Calculated net spin moments per atom of crystals of space group P1

Listed below are the net spin moments per atom of 9 crystals of space group P1, as obtained from calculations at the r2SCAN level with VASP. All structures were first relaxed using PBE+U, and the present calculations were performed on these relaxed structures. The mean atomic mass given in the table is not a calculated quantity. It follows directly from the chemical formula.

| crystal | net moment per atom (μB) | mean atomic mass (u) |
|---|---|---|
| V8TlO13 | 0.0 | 37.3 |
| Ca3MnRu2O9 | 0.7 | 34.8 |
| RbBe3FeF9 | 0.3 | 24.2 |
| V4Fe2O9F3 | 0.4 | 28.7 |
| BaFe2N2O8 | 0.6 | 31.2 |
| Ca5V2BiO10 | 0.2 | 37.3 |
| Mg8CoNiO10 | 0.1 | 23.6 |
| Sr5Cr3Co2O14 | 0.2 | 39.0 |
| VCo4GeO8 | 0.8 | 34.8 |

Within this set, the mean atomic mass offers no reliable guide to the net spin moment per atom. The net spin moment per atom ranges from 0.0 μB for V8TlO13 to 0.8 μB for VCo4GeO8.